Calculated band gap and mean nearest-neighbour distance of crystals that contain scandium

The band gap and mean nearest-neighbour distance given below for 9 crystals that contain scandium were obtained from PBEsol calculations performed with VASP.

```
crystal             band gap (eV)  mean nearest-neighbour distance (Å)
ScZn4 (I4/mmm)              0.000                                 2.48
Li6LaSc (R-3m)              0.000                                 2.88
Sc2Al3Ga (R-3m)             0.000                                 2.79
ScAuSe2 (P3m1)              0.000                                 2.59
Sc2GaN3 (P6_3/mmc)          1.452                                 2.08
Sc3Al3B2N8 (Pm)             1.925                                 1.78
LaScIn2O6 (R32)             2.761                                 2.09
Mg2Sc3GaO8 (R-3m)           3.652                                 2.02
LaLu5Sc2O12 (Cm)            3.706                                 2.12
```

The values of mean nearest-neighbour distance span the interval between 1.78 Å, for Sc3Al3B2N8, and 2.88 Å, for Li6LaSc. There is a general tendency for the band gap to decrease as the mean nearest-neighbour distance increases. LaLu5Sc2O12 and Sc3Al3B2N8 provide a counterexample. The mean nearest-neighbour distance of LaLu5Sc2O12 is larger (2.12 Å against 1.78 Å), but the band gap of LaLu5Sc2O12 is larger (3.706 eV against 1.925 eV). A similar mean nearest-neighbour distance does not imply a similar band gap: Sc2GaN3 and LaLu5Sc2O12 have a mean nearest-neighbour distance of 2.08 Å and 2.12 Å respectively, whereas their band gaps are 1.452 eV and 3.706 eV. The band gaps reported here, obtained with PBEsol, are likely to be somewhat smaller than the measured values. Whether each of these crystals can actually be prepared is not addressed by the calculations, and several exist only as theoretical structures.